## Crystals that contain oxygen: calculated band gap on the k-point mesh and maximum atomic spin moment

This table contains 8 crystals that contain oxygen. Their band gap on the k-point mesh and maximum atomic spin moment were computed in VASP 6.6.1 with r2SCAN. Before the values were calculated, the structures were relaxed with PBE+U. Zero stands for any gap under 0.1 eV. Unlike the other columns, the mean atomic mass follows directly from the formula.

```
crystal              gap on the k-point mesh (eV)  max. spin moment of an atom (μB)  mean atomic mass (u)
V2HgPt2O8 (Fddd)                              0.8                              0.00                    63
CrSnBiO5 (C2/m)                               0.2                              0.97                    57
Ba2Mn3O5 (C2/m)                               0.5                              4.39                    52
Rb2Mn2O3F2 (C2/m)                             0.0                              3.77                    41
Y2Mn2O7 (Fd-3m)                               1.6                              2.97                    36
LiFeSnO4 (Imma)                               1.0                              4.15                    35
MgV2Co2O8 (C2/m)                              1.1                              2.67                    29
KCoBO3 (P2_12_12_1)                           1.8                              2.65                    26
```

The smallest band gap on the k-point mesh was calculated for Rb2Mn2O3F2 and the largest for KCoBO3, with values of 0.0 eV and 1.8 eV respectively. Crystals with a larger band gap on the k-point mesh tend to have a lower mean atomic mass. This tendency is not followed by V2HgPt2O8 and Rb2Mn2O3F2. Although V2HgPt2O8 has the larger band gap on the k-point mesh (0.8 eV, compared with 0.0 eV for Rb2Mn2O3F2), its mean atomic mass of 63 u is higher than the 41 u of Rb2Mn2O3F2.